For 15 crystals of space group P-4m2, the band gaps below were computed with PBEsol using FLEUR. Structures: relaxed with LDA before these calculations. The mean atomic mass is not a calculated result but follows from the formula.

| crystal | mean atomic mass (u) | band gap (eV) |
|---|---|---|
| ZnHg3Te4 | 147.2 | 0.00 |
| In2BiSb | 140.1 | 0.00 |
| Tl2BiSb | 184.9 | 0.00 |
| In2SbP | 95.6 | 0.00 |
| GaInP2 | 61.6 | 1.03 |
| GaInN2 | 53.1 | 0.40 |
| LaNbO4 | 49.3 | 1.37 |
| SiSnC2 | 42.7 | 1.05 |
| GaInSb2 | 107.0 | 0.00 |
| TaAlO4 | 45.3 | 3.11 |
| In2SbAs | 106.6 | 0.00 |
| Al2BiSb | 96.2 | 0.70 |
| YTaO4 | 55.6 | 2.35 |
| MnZnTe2 | 93.9 | 0.00 |
| ZnCdTe2 | 108.2 | 0.96 |

The 3 crystals that contain oxygen average 2.28 eV in band gap, the others 0.34 eV. The mean atomic mass mostly falls as the band gap rises: a larger band gap tends to come with a lower mean atomic mass. Compare ZnCdTe2 and MnZnTe2: the band gap is 0.96 eV against 0.00 eV, so larger for ZnCdTe2, but the mean atomic mass of ZnCdTe2, 108.2 u, is higher than the 93.9 u of MnZnTe2. Band gaps from PBEsol are usually smaller than measured ones.